Gathered in the table are 11 films with (010) faces, together with their electron affinity, ionisation energy and band gap as calculated with VASP using HSE06. The structures had been optimised beforehand with LDA, a different method from that of the present calculations.

```
crystal	crystal structure	film	electron affinity (eV)	ionisation energy (eV)	band gap (eV)
NbAlO4(010)	Cmmm	9.7 Å	5.2	8.1	2.89
Os2P2NCl(010)	Pc	5.6 Å	4.7	5.4	0.76
AlIn2As2P(010)	Cm	6.2 Å	4.5	5.6	1.07
In3As2P(010)	Imm2	6.3 Å	4.3	5.4	1.06
SiSe2O6(010)	P2_1/c	6.5 Å	4.1	7.9	3.80
BiSeI(010)	Pnma	8.4 Å	4.0	6.4	2.43
Ge5Te4S(010)	Cm	4.1 Å	3.9	4.8	0.90
TiO2(010)	Pnma	9.2 Å	3.7	8.4	4.65
ScInCu2O4(010)	C2/m	6.4 Å	3.1	5.2	2.10
KNO3(010)	Pnma	10.6 Å	3.1	7.5	4.48
BaZn2As2(010)	Pnma	8.4 Å	2.5	4.0	1.47
```

Of the crystals in the table, TiO2(010) has the largest band gap, at 4.65 eV, while Os2P2NCl(010) has the smallest, at 0.76 eV. In most of these crystals a higher ionisation energy is matched by a larger band gap, although this holds as a tendency rather than a rule. One departure from the trend concerns Os2P2NCl(010) and BaZn2As2(010). Although the ionisation energy of Os2P2NCl(010) is higher, at 5.4 eV compared with 4.0 eV, its band gap is smaller, 0.76 eV against 1.47 eV. A mean band gap of 3.58 eV is found for the 5 crystals that contain oxygen, whereas the others reach an average of 1.28 eV.